## Mean nearest-neighbour distance, density and formation energy of crystals that contain selenium

Below are the mean nearest-neighbour distance, density and formation energy for 11 crystals that contain selenium. All values were calculated with LDA using SIESTA.

| crystal | structure | mean nearest-neighbour distance (Å) | density (g/cm³) | formation energy (eV/atom) |
|---|---|---|---|---|
| Hg5TeSe2S2 | Imm2 | 2.595 | 7.96 | −0.1995 |
| PbSe2 | I4/mcm | 2.681 | 7.72 | −0.3576 |
| Ag4SnSe2S2 | P-42_1m | 2.541 | 6.54 | −0.0372 |
| In2CuBiSe2 | I-4m2 | 2.578 | 6.53 | −0.1560 |
| LiInCo4Se8 | F-43m | 2.383 | 6.29 | −0.3485 |
| ScGe2BiSe5 | R3m | 2.685 | 6.02 | −0.6880 |
| Zn5Hg3SeS7 | P3m1 | 2.360 | 5.96 | −0.6201 |
| Mg2ZnTeSe2 | Immm | 2.711 | 5.24 | −0.8505 |
| GeSnSe2S2 | Pm | 2.533 | 5.19 | −0.3280 |
| Ge2Sn2SeS7 | P3m1 | 2.523 | 4.62 | −0.4258 |
| YSe | zinc blende | 2.714 | 4.53 | −1.4020 |

A higher formation energy mostly goes with a higher density in this table. Against this tendency, GeSnSe2S2 has a higher formation energy than ScGe2BiSe5 (−0.3280 eV/atom against −0.6880 eV/atom) and still a lower density (5.19 g/cm³ against 6.02 g/cm³).